Calculated ionisation energy, surface energy, mean nearest-neighbour distance and band gap of films that contain arsenic

Below are 10 films that contain arsenic with their ionisation energy, surface energy, mean nearest-neighbour distance and band gap. Each value was computed in VASP 6.6.1 at the r2SCAN level.

| crystal | crystal structure | film | ionisation energy (eV) | surface energy (J/m²) | mean nearest-neighbour distance (Å) | band gap (eV) |
|---|---|---|---|---|---|---|
| AlGa2SbAs2(100) | I-4m2 | 8.2 Å | 4.989 | 0.7 | 2.48 | 1.02 |
| Ga3In2As4P(11-20) | R3m | 8.2 Å | 5.260 | 0.6 | 2.45 | 1.41 |
| Al4SbAs3(010) | Cm | 10.3 Å | 5.432 | 0.8 | 2.46 | 1.02 |
| GaAlAs2(11-20) | R3m | 6.0 Å | 5.463 | 0.8 | 2.44 | 0.60 |
| Al3GaBiAs3(11-20) | R3m | 4.1 Å | 5.495 | 0.5 | 2.43 | 1.94 |
| AlGa2As3(010) | Cmc2_1 | 3.5 Å | 5.660 | 0.5 | 2.39 | 2.42 |
| Al2In3As3P2(11-20) | R3m | 4.1 Å | 5.710 | 0.6 | 2.42 | 2.15 |
| GaAs(11-20) | wurtzite | 4.1 Å | 5.759 | 0.5 | 2.39 | 2.08 |
| Al4As3P(010) | Cm | 9.9 Å | 5.784 | 0.8 | 2.39 | 2.04 |
| Al4GaAs5(010) | Cm | 4.0 Å | 5.854 | 0.7 | 2.38 | 2.24 |

In most cases, where the mean nearest-neighbour distance is larger, the band gap is smaller. The trend fails for Al2In3As3P2(11-20) against Al4As3P(010). Mean nearest-neighbour distance: 2.42 Å and 2.39 Å. Band gap: 2.15 eV and 2.04 eV. The band gap of Al2In3As3P2(11-20) is larger despite the larger mean nearest-neighbour distance. The band gap spans from 0.60 eV for GaAlAs2(11-20) to 2.42 eV for AlGa2As3(010).